# Calculated elastic constant C44 and Poisson's ratio for crystals that contain rubidium

Using UPET with PET-OMAD-S, we calculated the elastic constant C44 and Poisson's ratio for 15 crystals that contain rubidium. The table shows what came out.

| crystal | C44 (GPa) | Poisson's ratio |
|---|---|---|
| Rb2NbBiO6 (Fm-3m) | 77.7 | 0.2240 |
| Rb2NbVO6 (Fm-3m) | 115.9 | 0.2300 |
| RbScS2 (R-3m) | 32.8 | 0.2424 |
| Rb2TaNbO6 (Fm-3m) | 99.3 | 0.2434 |
| CsRbH2 (P4/mmm) | 6.3 | 0.2460 |
| RbGeI3 (cubic perovskite) | 7.7 | 0.2461 |
| RbScSe2 (R-3m) | 27.0 | 0.2524 |
| RbBr (CsCl type) | 7.2 | 0.2610 |
| RbCdSb (P4/nmm) | 9.1 | 0.2641 |
| RbI (CsCl type) | 5.2 | 0.2698 |
| RbN2 (I4/mmm) | 3.3 | 0.2719 |
| RbSnI3 (cubic perovskite) | 2.2 | 0.3081 |
| RbBi2 (cubic Laves) | 12.9 | 0.3208 |
| RbCu4S3 (P4/mmm) | 19.7 | 0.3300 |
| RbN3 (P4/mmm) | 0.8 | 0.3895 |

The highest Poisson's ratio belongs to RbN3 (0.3895). The lowest Poisson's ratio belongs to Rb2NbBiO6 (0.2240). As a rule of thumb for this table, the elastic constant C44 is lower in crystals whose Poisson's ratio is higher. RbCu4S3 and CsRbH2 go against this. Although RbCu4S3 has the higher Poisson's ratio of the two, 0.3300 against 0.2460, its elastic constant C44 is higher, 19.7 GPa against 6.3 GPa. RbBi2 and RbBr are another exception: RbBi2 has the higher Poisson's ratio (0.3208 against 0.2610), yet its elastic constant C44 is higher, at 12.9 GPa compared with 7.2 GPa. The Poisson's ratio is almost identical for RbScS2 and Rb2TaNbO6, 0.2424 against 0.2434, yet their elastic constants C44 differ clearly, 32.8 GPa against 99.3 GPa. The mean Poisson's ratio is 0.2325 for the 3 crystals that contain niobium and 0.2835 for those that do not.